For 10 films with (110) faces, the surface energy and work function were calculated at the PBEsol level using GPAW. The results are collected in the following table.

```
crystal,crystal structure,film,surface energy (J/m²),work function (eV)
LiAl2Rh(110),Heusler,6.4 Å,1.53,4.25
ScInCu2(110),Heusler,4.5 Å,1.48,4.09
Na3Bi(110),Fm-3m,13.4 Å,0.39,3.47
TiTaC2(110),P4/mmm,4.4 Å,2.05,3.65
Al3Ru2(110),I4/mmm,4.3 Å,2.33,4.70
TaCo2Mo(110),Pmmm,6.5 Å,2.83,4.91
MgCu(110),P4mm,6.6 Å,1.08,3.95
CoNiB(110),Fmmm,7.1 Å,2.94,4.86
HgPtSn(110),half-Heusler,9.1 Å,0.84,4.57
ScTaGa2As2(110),F222,8.8 Å,0.89,4.03
```

The surface energy is highest for CoNiB(110) and lowest for Na3Bi(110), at 2.94 J/m² and 0.39 J/m² respectively. The surface energy and the work function tend to rise together: where the surface energy is higher, the work function is usually larger too. An exception: TiTaC2(110) has a higher surface energy than HgPtSn(110) (2.05 J/m² and 0.84 J/m²), but the work function of TiTaC2(110), 3.65 eV, is smaller than that of HgPtSn(110), 4.57 eV.